Calculated band gap, density and effective hole mass for crystals of space group P3m1 that contain selenium

The table lists band gap, density and effective hole mass for 8 crystals of space group P3m1 that contain selenium, calculated with r2SCAN in the unnamed code. The mean atomic mass is not a result of the calculations. It follows directly from the formula.

```
crystal      band gap (eV)  density (g/cm³)  mean atomic mass (u)  hole mass (mₑ)
MgCd5Te4Se2          0.914              5.3                 104.6           0.318
Mg2Pb2TeSe3          1.696              5.0                 103.4           1.043
Zn3CdTe3Se           0.701              5.6                  96.3           0.307
Zn4TeSe3             1.040              5.4                  78.3           0.312
Zn6TeSe5             0.997              5.3                  76.2           0.332
Zn3CdSe2S2           1.826              4.9                  66.3           0.363
MgZn2Se3             2.108              4.5                  65.3           0.353
Mg4TeSe2S            2.236              3.2                  51.9           0.532
```

In most pairs, the crystal with the larger band gap has the lower density. An exception appears with Zn4TeSe3 (band gap 1.040 eV, density 5.4 g/cm³) and MgCd5Te4Se2 (band gap 0.914 eV, density 5.3 g/cm³): the crystal with the larger band gap, Zn4TeSe3, has the higher density. The 4 crystals that contain magnesium have a mean band gap of 1.739 eV. The others average 1.141 eV. Mg4TeSe2S tops the table in band gap with 2.236 eV, while Zn3CdTe3Se comes last with 0.701 eV.